### Calculated shear modulus, Debye temperature, Poisson's ratio and density for crystals that contain oxygen

Below are the shear modulus, Debye temperature, Poisson's ratio and density of 7 crystals that contain oxygen. Each value was computed with SevenNet-0 in SevenNet 0.13.0.

| crystal | shear modulus (GPa) | elastic Debye temperature (K) | Poisson's ratio | density (g/cm³) |
|---|---|---|---|---|
| Li2AgAuO2 (Fmmm) | 18.99 | 229 | 0.344 | 7.01 |
| TaGaO4 (Cmc2_1) | 46.88 | 375 | 0.318 | 6.71 |
| LiFeSnO4 (I-4m2) | 35.74 | 395 | 0.354 | 4.99 |
| BaSrHfNbO6 (Pmmm) | 71.17 | 441 | 0.303 | 6.90 |
| ZrNb3O8 (P2/m) | 56.70 | 465 | 0.372 | 5.47 |
| HfO2 (fluorite) | 105.70 | 472 | 0.307 | 10.70 |
| SiSn3O8 (R-3) | 105.25 | 599 | 0.290 | 6.76 |

Of the crystals listed, SiSn3O8 has the highest Debye temperature, 599 K, and Li2AgAuO2 has the lowest, 229 K. Crystals with a higher Debye temperature tend to have a higher shear modulus. The tendency does not hold for LiFeSnO4 and TaGaO4. The Debye temperature of LiFeSnO4, 395 K, is higher than that of TaGaO4, 375 K, but its shear modulus, 35.74 GPa, is lower than the 46.88 GPa of TaGaO4. ZrNb3O8 and HfO2 have nearly the same Debye temperature (465 K and 472 K) but clearly different shear moduli (56.70 GPa and 105.70 GPa).